Data on electron affinity, minimum direct gap and ionisation energy for sheets that contain selenium

Using VASP at the optB86b-vdW level, we calculated the electron affinity, minimum direct gap and ionisation energy of 7 sheets that contain selenium. The table summarizes the results. Before the calculations, each crystal structure was relaxed with rev-vdW-DF2.

```
crystal           form  electron affinity (eV)  minimum direct gap (eV)  ionisation energy (eV)
PtSeS     single layer                    4.60                    1.672                    6.05
Ge2SeS        2 layers                    3.65                    1.248                    4.85
MoTeSe        2 layers                    4.15                    1.033                    5.14
ZrSe2         3 layers                    5.38                    1.041                    5.69
WTeSe         2 layers                    3.87                    1.096                    4.94
ZrSn2Se6      2 layers                    5.79                    0.617                    6.00
GeSe      single layer                    3.48                    1.135                    4.61
```

Crystals with a higher ionisation energy tend to have a larger electron affinity as well. Compared with ZrSe2, PtSeS has a higher ionisation energy, 6.05 eV against 5.69 eV, and nevertheless a smaller electron affinity, 4.60 eV against 5.38 eV. At the extremes of electron affinity lie ZrSn2Se6, with 5.79 eV, and GeSe, with 3.48 eV.